### Table of lattice parameter a and formation energy for crystals of space group Cmmm that contain molybdenum

Calculated values (LDA, GPAW) of the lattice parameter a and formation energy for 9 crystals of space group Cmmm that contain molybdenum follow. No calculation lies behind the mean atomic mass. The formula fixes it.

| crystal | mean atomic mass (u) | a (Å) | formation energy (eV/atom) |
|---|---|---|---|
| WMo | 139.90 | 3.1175 | -0.0063 |
| WMo2 | 125.25 | 4.4066 | -0.0103 |
| TaMo3 | 117.20 | 3.1347 | -0.0753 |
| NbMo3 | 95.19 | 3.1324 | -0.0628 |
| TiMo | 71.91 | 3.1004 | -0.1117 |
| WMo3 | 117.92 | 3.1159 | 0.0014 |
| VMoGe4 | 72.90 | 4.5939 | -0.2371 |
| TaNbMo2 | 116.44 | 3.1714 | -0.0996 |
| VMo | 73.45 | 3.0246 | -0.1014 |

Lattice parameter a ranges from 3.0246 Å for VMo to 4.5939 Å for VMoGe4. Mean atomic mass does not follow lattice parameter a in any clear way across these crystals. The lattice parameter a hardly separates WMo (3.1175 Å) from TiMo (3.1004 Å). Their mean atomic mass does: 139.90 u against 71.91 u.